**Results for crystals of space group I4/m: maximum atomic spin moments**

Listed below are the maximum atomic spin moments of 8 crystals of space group I4/m, as calculated with PBEsol using FLEUR. All calculations were performed on structures previously relaxed with r2SCAN. The mean atomic mass depends only on the chemical formula and is therefore not a result of the calculations.

| crystal | max. spin moment of an atom (μB) | mean atomic mass (u) |
|---|---|---|
| CrPd4 | 2.972 | 96 |
| Hf4CrN5 | 2.390 | 84 |
| Ti4CrN5 | 1.952 | 31 |
| Sr2NiMoO6 | 1.584 | 43 |
| Sr2HfRuO6 | 1.221 | 55 |
| Sr2RuSnO6 | 1.219 | 49 |
| Sr2ZrRuO6 | 1.211 | 46 |
| Co4W | 1.067 | 84 |

No clear relation between the maximum atomic spin moment and the mean atomic mass is apparent in this table. A mean maximum atomic spin moment of 2.438 μB is obtained for the 3 crystals that contain chromium, compared with 1.260 μB for the rest.